Results for crystals that contain tellurium: volume per atom and density

The table lists volume per atom and density for 8 crystals that contain tellurium, calculated with AM05 in SIESTA.

```
crystal        structure  volume per atom (Å³)  density (g/cm³)
SrGa2Te4            Cccm                33.021              5.3
ZnIn2Te4             I-4                33.163              5.8
Ga2PbTe4            Cccm                32.108              6.3
Cd3Hg3TeSe2S3       P31m                27.489              6.6
HgZnTe2           P6_3mc                32.040              6.8
Ag2GePbTe4          Ama2                30.759              6.8
Bi2P2Te3            C2/m                27.919              7.3
Ni4Te3Se           P-6m2                17.275              8.4
```

- There is a general tendency for a higher density to go with a smaller volume per atom.
- A departure from this pattern is seen for HgZnTe2 and Cd3Hg3TeSe2S3. Their densities are 6.8 g/cm³ and 6.6 g/cm³, so HgZnTe2 has the higher density, but the volumes per atom are 32.040 Å³ and 27.489 Å³, so the volume per atom of HgZnTe2 is larger.
- The relation used throughout is simple: density equals mean atomic mass over volume per atom. Taking the mass in u and the volume in Å³, the ratio times 1.6605 is the density in g/cm³.
- Of all the entries, Ni4Te3Se reaches the highest density and SrGa2Te4 the lowest, with 8.4 g/cm³ and 5.3 g/cm³ respectively.